# Minimum direct gaps, crystals of three elements

12 crystals of three elements. Columns: minimum direct gaps. Values calculated with v2-sregTM, run in VASP. Structures relaxed beforehand with r2SCAN. The mean atomic mass column comes from the formula, not from the calculations.

```
crystal  structure  minimum direct gap (eV)  mean atomic mass (u)
BeSnSb2      I-42d                     0.44                  92.8
LiInSe2       R-3m                     1.42                  69.9
Ba3PtO4     I4/mmm                     1.91                  83.9
Mg2TeSe       P3m1                     2.18                  63.8
LiInS2        R-3m                     2.20                  46.5
Ba3PdO4     I4/mmm                     2.32                  72.8
Ca2TeSe      P-6m2                     2.58                  71.7
HfPbO3         R3m                     3.11                  86.7
Mg6CdO7     I4/mmm                     3.30                  26.4
Mg6ZnO7     I4/mmm                     4.09                  23.1
SrHfO3         R-3                     4.62                  62.8
Ca2SiO4     I4/mmm                     5.19                  24.6
```

The largest minimum direct gap belongs to Ca2SiO4 (5.19 eV) and the smallest to BeSnSb2 (0.44 eV). Crystals with a higher mean atomic mass mostly have a smaller minimum direct gap. Exception: HfPbO3 has the higher mean atomic mass (86.7 u vs 69.9 u for LiInSe2), but its minimum direct gap is larger (3.11 eV vs 1.42 eV). 7 crystals contain oxygen. Their mean minimum direct gap is 3.51 eV, against 1.76 eV for the rest.